### Calculated lattice parameter a, maximum zone-centre phonon frequency without LO shift and minimum optical phonon frequency of crystals with the half-Heusler structure

This table reports calculated lattice parameter a, maximum zone-centre phonon frequency without LO shift and minimum optical phonon frequency for 16 crystals with the half-Heusler structure. All values come from PBEsol calculations performed in VASP 6.6.1.

```
crystal	a (Å)	max. phonon at Γ, no LO shift (cm⁻¹)	min. optical phonon at Γ (cm⁻¹)
AlInPt	6.16	220.18	163.93
ZrSeO	5.93	263.40	-115.91
NiReSb	5.82	212.02	127.72
ZnCuN	5.05	197.26	-233.92
NiIrSi	5.49	269.99	196.77
CaHF	5.40	898.63	262.49
TiPdSi	5.81	292.67	265.39
NaAlSi	6.24	334.15	261.65
CaAuP	6.36	231.40	112.31
MgHF	4.86	1012.42	278.13
TiAlAu	6.04	278.69	228.54
TiNF	4.87	529.37	174.03
GaInPt	6.17	162.04	135.03
PtSiPb	6.29	175.59	133.07
CdAgSb	6.55	132.76	91.71
BaIF	7.52	125.53	-66.23
```

BaIF shows the largest lattice parameter a in the set, 7.52 Å, while the smallest lattice parameter a, 4.86 Å, is found for MgHF. On the whole, a higher maximum zone-centre phonon frequency without LO shift is accompanied by a smaller lattice parameter a. An exception is NaAlSi. Its maximum zone-centre phonon frequency without LO shift (334.15 cm⁻¹) is higher than that of ZnCuN (197.26 cm⁻¹), yet its lattice parameter a, 6.24 Å, is larger than the 5.05 Å of ZnCuN.

As is customary, the table reports imaginary phonon frequencies as negative values. A structure with one or more of these is not stable in the form given.